Density of states near the Fermi level, mean nearest-neighbour distance, density and formation energy for crystals that contain tungsten, as calculated

The table below lists the density of states near the Fermi level, mean nearest-neighbour distance, density and formation energy of 7 crystals that contain tungsten, all calculated with r2SCAN in VASP.

```
crystal     structure  DOS within 0.2 eV of the Fermi level (states/eV per atom)  mean nearest-neighbour distance (Å)  density (g/cm³)  formation energy (eV/atom)
CoPdPtW          Pmmm                                                      1.070                                2.692            15.92                      0.1162
Pd3W2MoSi3       I4mm                                                      0.820                                2.629            11.07                      0.0126
Ta2WSi4Ge        Pmm2                                                      0.449                                2.613             9.78                      0.1263
LiW              Pmma                                                      0.600                                2.547             9.85                      0.6799
ZrTa2W2C5        Imm2                                                      0.391                                2.209            13.12                     -0.4152
Ba2WMoO6        Fm-3m                                                      0.153                                2.168             7.97                     -2.6902
TiW2CN2         P-6m2                                                      0.233                                2.162            12.53                     -0.8736
```

The formation energy is highest for LiW, at 0.6799 eV/atom, and lowest for Ba2WMoO6, at -2.6902 eV/atom. As a rule of thumb, a higher formation energy goes with a higher density of states near the Fermi level in this table, with some exceptions. Ta2WSi4Ge and Pd3W2MoSi3 go against this. Although Ta2WSi4Ge has the higher formation energy of the two (0.1263 eV/atom and 0.0126 eV/atom), its density of states near the Fermi level of 0.449 states/eV per atom is lower than the 0.820 states/eV per atom of Pd3W2MoSi3.

These calculations say nothing about whether each crystal can be made. Several are known only on paper.